Lattice parameter c, formation energy and lattice parameter b calculated for crystals of space group C2 that contain tin

We report here the lattice parameter c, formation energy and lattice parameter b of 6 crystals of space group C2 that contain tin, as calculated at the HSE06 level in the unnamed code.

| crystal | c (Å) | formation energy (eV/atom) | b (Å) |
|---|---|---|---|
| Cu3Au2Sn | 5.3513 | -0.06 | 4.6833 |
| Cu4AuSn | 5.3264 | -0.05 | 4.8172 |
| Cd2Sn2AsP3 | 5.9997 | -0.18 | 5.9707 |
| NiCu4Sn | 4.9822 | -0.02 | 4.5796 |
| Cu4AgSn | 5.3748 | 0.02 | 4.8379 |
| Cu4PdSn | 5.1438 | -0.19 | 4.6986 |

The data show no consistent trend linking the lattice parameter b to the formation energy.